This table holds calculated change in volume per atom and distance to the site's neighbours for 10 point defects in crystals that contain zinc. The method is PET-OMat-S+D3(BJ), the program UPET.

| crystal | crystal structure | defect | change in volume (%) | mean distance to neighbours (Å) |
|---|---|---|---|---|
| ZnSn3O4 | I4mm | Al-doped, cell of 32 atoms | -0.305 | 1.825 |
| MgZn2SeS2 | P3m1 | As-doped, +1.5% biaxial strain in the (0001) plane, cell of 24 atoms | 0.206 | 2.407 |
| ZnCd3Te2Se2 | P3m1 | Al-doped, cell of 32 atoms | 0.818 | 2.505 |
| MgZn4Se2S3 | R3m | 16.7% Cl | 3.181 | 2.652 |
| Zn3TeSeS | P3m1 | I-doped, cell of 24 atoms | 3.083 | 2.798 |
| ZnTe | wurtzite | 12.5% Ga, +1% biaxial strain in the (0001) plane | 0.529 | 2.759 |
| ZnSnP2 | I-42d | Sb-doped, cell of 32 atoms | 0.197 | 2.526 |
| ZnO | wurtzite | 12.5% Al | 0.125 | 1.811 |
| ZnCd2SeS2 | P3m1 | 12.5% As | 1.315 | 2.508 |
| ZnSnO3 | R-3 | 25% Cu | -0.458 | 2.049 |

The distance to the site's neighbours is largest for I-doped Zn3TeSeS and smallest for ZnO with 12.5% Al, at 2.798 Å and 1.811 Å. Distance to the site's neighbours and change in volume per atom tend to rise together, with a larger distance to the site's neighbours mostly paired with a larger change in volume per atom.

Compare ZnTe with 12.5% Ga with ZnCd2SeS2 with 12.5% As: distance to the site's neighbours 2.759 Å against 2.508 Å, change in volume per atom 0.529 % against 1.315 %. The distance to the site's neighbours of ZnTe with 12.5% Ga is larger, and still its change in volume per atom is smaller. Sb-doped ZnSnP2 and Al-doped ZnCd3Te2Se2 also run against the tendency, since the distance to the site's neighbours is larger for Sb-doped ZnSnP2 (2.526 Å against 2.505 Å) but the change in volume per atom of Sb-doped ZnSnP2 (0.197 %) is smaller than that of Al-doped ZnCd3Te2Se2 (0.818 %). I-doped Zn3TeSeS and ZnTe with 12.5% Ga have nearly the same distance to the site's neighbours, 2.798 Å and 2.759 Å, but clearly different changes in volume per atom, 3.083 % and 0.529 %. The 3 crystals that contain oxygen have a mean distance to the site's neighbours of 1.895 Å, the others one of 2.594 Å.